For 14 crystals that contain oxygen I calculated the band gaps with PBE, running the calculations in SIESTA. The table lists the results. Before these calculations, the crystal structures were relaxed with PBEsol. The mean atomic mass follows from the chemical formula alone, so it is not a computed result.

| crystal | band gap (eV) | mean atomic mass (u) |
|---|---|---|
| LaTaSi2O8 (I-4m2) | 3.071 | 42 |
| IrO2 (Pa-3) | 0.000 | 75 |
| NbV3O8 (Pmmm) | 0.000 | 31 |
| WO3 (P4/nmm) | 0.456 | 58 |
| LaScZnO4 (I4mm) | 0.708 | 45 |
| BaSrHfTiO6 (Pmmm) | 2.392 | 55 |
| TaO2 (rutile) | 0.000 | 71 |
| VNiAsO6 (Cc) | 0.985 | 31 |
| LiNbO3 (Amm2) | 2.375 | 30 |
| Mg2ZnSnO4 (I4mm) | 1.614 | 37 |
| NaAgO (P4_2/mmc) | 0.000 | 49 |
| La2ZrCoO6 (P4/mmm) | 0.000 | 52 |
| BaHf2PbO6 (Amm2) | 3.682 | 80 |
| La3TiAl2O9 (P4/mmm) | 0.000 | 44 |

The band gap and the mean atomic mass appear unrelated in this set of crystals. For BaSrHfTiO6 I get a band gap of 2.392 eV and for LiNbO3 one of 2.375 eV, nearly the same. The mean atomic mass, however, is 55 u for BaSrHfTiO6 and 30 u for LiNbO3. Keep in mind that PBE band gaps tend to be smaller than the measured gaps. Calculations of this kind do not show whether all of these crystals can be made, and some of them exist only on paper.